**Crystals that contain tellurium: calculated maximum atomic spin moment, degree of spin polarisation near the Fermi level and density of states near the Fermi level**

The table below lists the maximum atomic spin moment, degree of spin polarisation near the Fermi level and density of states near the Fermi level of 6 crystals that contain tellurium, as calculated with LAK in VASP 6.6.1. Structural relaxation was carried out in advance with rev-vdW-DF2, not with the method used for the values reported here. It should be kept in mind that the mean atomic mass follows from the composition and was not calculated.

```
crystal,max. spin moment of an atom (μB),degree of spin polarisation (%),mean atomic mass (u),DOS within 0.2 eV of the Fermi level (states/eV per atom)
TaFeTe4 (P2/m),2.79,13,124.5,0.5
TaCrTe4 (P2/m),2.96,16,123.9,0.2
FeTe2 (CdI2 type),2.47,29,103.7,0.8
MgTiGe2Te5 (P3m1),0.37,54,95.0,0.3
V2TeSe2 (R3m),2.19,93,77.5,0.9
Re2Te3Se (P3m1),1.25,96,139.0,0.3
```

The degree of spin polarisation near the Fermi level ranges from 13 % for TaFeTe4 to 96 % for Re2Te3Se. In general, crystals with a higher degree of spin polarisation near the Fermi level have a smaller maximum atomic spin moment, although the relation is not strict. The tendency is not followed by TaCrTe4 and TaFeTe4. Here TaCrTe4 has the higher degree of spin polarisation near the Fermi level, 16 % compared with 13 %, while its maximum atomic spin moment of 2.96 μB is larger than the value of 2.79 μB for TaFeTe4.